## Calculated lattice parameter a and density of crystals of space group P3m1 that contain carbon

The table covers 11 crystals of space group P3m1 that contain carbon. Their lattice parameter a and density were obtained from calculations with r2SCAN+rVV10 in VASP 6.6.1. The mean atomic mass follows directly from the composition and is not a calculated quantity.

```
crystal      a (Å)  density (g/cm³)  mean atomic mass (u)
SnPbC2        3.50             8.12                 87.48
Ge2Sn3Pb3C4   3.66             7.59                 97.59
Ta2Si4GeC5    3.12             6.75                 50.58
HfSi3Ge2C2    3.20             6.01                 54.00
Ge5SnC2       3.82             5.33                 63.24
SiGe8C7       2.92             5.28                 43.33
Si3Ge2Sn3C4   3.37             5.19                 52.81
Si2Ge2SnC     3.21             5.04                 55.36
ZrSi3Ge2C2    3.21             4.75                 43.10
Si4GeSnC4     3.07             4.41                 35.17
Si7GeC8       3.09             3.61                 22.83
```

Where the mean atomic mass is higher, the lattice parameter a is usually larger too. Ta2Si4GeC5 and ZrSi3Ge2C2 do not follow this: Ta2Si4GeC5 has the higher mean atomic mass (50.58 u against 43.10 u), but its lattice parameter a is smaller (3.12 Å against 3.21 Å). A further exception: SiGe8C7 has the higher mean atomic mass (43.33 u against 22.83 u for Si7GeC8), yet its lattice parameter a is smaller (2.92 Å against 3.09 Å). In the table, SiGe8C7 has the smallest lattice parameter a, 2.92 Å, and Ge5SnC2 the largest, 3.82 Å. Of the entries, 8 contain silicon. Their mean lattice parameter a is 3.15 Å, compared with 3.66 Å for the remainder.